Crystals with the hcp structure: calculated maximum atomic spin moment, density of states near the Fermi level and degree of spin polarisation near the Fermi level

Calculated values of the maximum atomic spin moment, density of states near the Fermi level and degree of spin polarisation near the Fermi level are reported for 6 crystals with the hcp structure. FLEUR MaX-R8.1 was used throughout, with LDA as the method. The crystal structures had been relaxed beforehand with PBEsol.

```
crystal,max. spin moment of an atom (μB),DOS within 0.2 eV of the Fermi level (states/eV per atom),degree of spin polarisation (%)
Ni,0.62,1.989,82
Gd,7.07,2.561,30
Pr,1.69,6.184,67
Tb,5.84,8.217,81
Nd,3.52,9.116,88
Sm,5.81,11.728,89
```

In most cases, the density of states near the Fermi level is higher where the degree of spin polarisation near the Fermi level is higher. This tendency does not hold for Ni and Pr. Although Ni has the higher degree of spin polarisation near the Fermi level of the two (82 % against 67 %), its density of states near the Fermi level, 1.989 states/eV per atom, is lower than that of Pr, 6.184 states/eV per atom. The degree of spin polarisation near the Fermi level of Ni and Tb is almost the same (82 % and 81 %), but their density of states near the Fermi level differs clearly (1.989 states/eV per atom and 8.217 states/eV per atom).